## Minimum direct gaps for a set of crystals of space group Cm

For 9 crystals of space group Cm I computed minimum direct gaps at the HSE06 level in the unnamed code. The table gives the values. For the structures, I used those obtained earlier by relaxation with PBE. I did not calculate the mean atomic mass. It is taken from the formula of each crystal.

| crystal | minimum direct gap (eV) | mean atomic mass (u) |
|---|---|---|
| HfCdO3 | 3.7 | 67.8 |
| LaScTa2S8 | 1.7 | 66.9 |
| MgSnBi2O6 | 4.3 | 65.7 |
| HfZnO3 | 4.7 | 58.4 |
| Al4SbAs2P | 1.7 | 51.3 |
| Y2TaAsO8 | 4.8 | 46.8 |
| CaZn4CdO6 | 2.4 | 42.5 |
| YScGa2N4 | 2.4 | 41.2 |
| SiC11 | 3.6 | 13.4 |

A pair with similar mean atomic mass but distinct minimum direct gap is HfCdO3 (67.8 u, 3.7 eV) and LaScTa2S8 (66.9 u, 1.7 eV). Within this set, the minimum direct gap does not follow the mean atomic mass in any recognizable manner. Among the entries, 5 crystals contain oxygen. Their mean minimum direct gap comes to 4.0 eV, while the remaining crystals give 2.4 eV.